## Mean nearest-neighbour distance, maximum atomic spin moment, degree of spin polarisation near the Fermi level and density in crystals that contain molybdenum

For 7 crystals that contain molybdenum, the mean nearest-neighbour distance, maximum atomic spin moment, degree of spin polarisation near the Fermi level and density given below were obtained from vdW-DF-cx calculations performed in SIESTA.

```
crystal,mean nearest-neighbour distance (Å),max. spin moment of an atom (μB),degree of spin polarisation (%),density (g/cm³)
VMoI6 (P-31m),2.77,2.12,70,5.5
ReMoTe4 (P-6m2),2.73,0.40,20,8.8
CoW6Mo (P-6m2),2.72,0.33,9,17.0
ReMoSe4 (P-6m2),2.55,0.23,7,8.3
VMoBr6 (P-31m),2.54,1.84,76,4.7
VMoS4 (P-6m2),2.38,0.77,37,4.4
VMoCl6 (P-31m),2.38,1.72,80,3.2
```

The degree of spin polarisation near the Fermi level ranges from 7 % for ReMoSe4 to 80 % for VMoCl6. For the majority of entries, a higher degree of spin polarisation near the Fermi level is accompanied by a larger maximum atomic spin moment. VMoCl6 and VMoI6 depart from this tendency. VMoCl6 has the higher degree of spin polarisation near the Fermi level (80 % against 70 %), yet its maximum atomic spin moment (1.72 μB) is smaller than that of VMoI6 (2.12 μB). The degree of spin polarisation near the Fermi level decreases monotonically along VMoCl6 80 %, VMoBr6 76 %, VMoI6 70 %, a series in which a single element is replaced by the next one down its group.